We report here the net spin moment per atom, density and mean nearest-neighbour distance of 15 crystals that contain nickel. Each value comes from an AM05 calculation run in VASP.

```
crystal,structure,net moment per atom (μB),density (g/cm³),mean nearest-neighbour distance (Å)
YNi3,Cu3Au type,0.1,8.062,2.68
MnNiAgGe,F-43m,1.0,8.857,2.62
MnFeNiPt,Pmmm,1.4,12.581,2.56
MnCoNiPt,Pmmm,1.1,12.944,2.54
MnNiSb,half-Heusler,1.3,7.962,2.52
FeNi5PdRe,P4/mmm,0.6,11.562,2.50
MnNi3,Cu3Au type,1.1,8.948,2.47
MnNi2Pd3Ge3,Amm2,0.4,9.560,2.46
NiCu,P2/m,0.2,9.426,2.46
MnFeCo3Ni3,P4mm,1.3,9.174,2.44
Ni3Cu,Pmmm,0.4,9.423,2.44
FeNi,CsCl type,1.7,8.627,2.43
Fe3Co2Ni,P4/mmm,2.0,8.709,2.42
CoNi2Cu,F-43m,0.6,9.353,2.40
CoNiS2,R-3m,0.2,5.165,2.12
```

At the upper end of the net spin moment per atom column stands Fe3Co2Ni with 2.0 μB. At the lower end stands YNi3 with 0.1 μB. For these crystals, knowing the net spin moment per atom says little about the mean nearest-neighbour distance.

The results here do not indicate whether every crystal listed can be made. Several may exist only on paper.